# Mean nearest-neighbour distance and density of crystals of space group P4/mmm

We use UPET with PET-OMAD-S to calculate the mean nearest-neighbour distance and density of 14 crystals of space group P4/mmm. The table shows the results.

| crystal | mean nearest-neighbour distance (Å) | density (g/cm³) |
|---|---|---|
| CsPbIBr2 | 3.22 | 4.825 |
| Zr3TiN4 | 2.19 | 6.969 |
| ScAl2Rh | 2.75 | 5.334 |
| YScCu2 | 2.88 | 5.914 |
| ZnCo6GeC2 | 1.98 | 8.562 |
| TiAl3 | 2.78 | 3.332 |
| Ge5As3 | 2.66 | 6.399 |
| NaAgBr2 | 2.88 | 5.021 |
| NaInO | 2.27 | 5.093 |
| ScPbS2 | 2.78 | 6.080 |
| CsNaPb2Br6 | 3.15 | 4.350 |
| NaBiS2 | 2.74 | 5.511 |
| CsLaPb2O6 | 2.31 | 8.246 |
| Zn2AsH | 2.14 | 6.200 |

CsPbIBr2 has the largest mean nearest-neighbour distance in the table (3.22 Å), and ZnCo6GeC2 has the smallest mean nearest-neighbour distance (1.98 Å). The mean nearest-neighbour distance and the density mostly move in opposite directions: a larger mean nearest-neighbour distance usually comes with a lower density.

The trend breaks for ScPbS2 and NaInO. Although the mean nearest-neighbour distance of ScPbS2 is larger (2.78 Å, compared with 2.27 Å for NaInO), the density of ScPbS2 is higher (6.080 g/cm³, compared with 5.093 g/cm³). With a mean nearest-neighbour distance of 2.27 Å for NaInO and 2.31 Å for CsLaPb2O6, the two crystals are almost equal in this respect, yet the density is 5.093 g/cm³ for NaInO and 8.246 g/cm³ for CsLaPb2O6.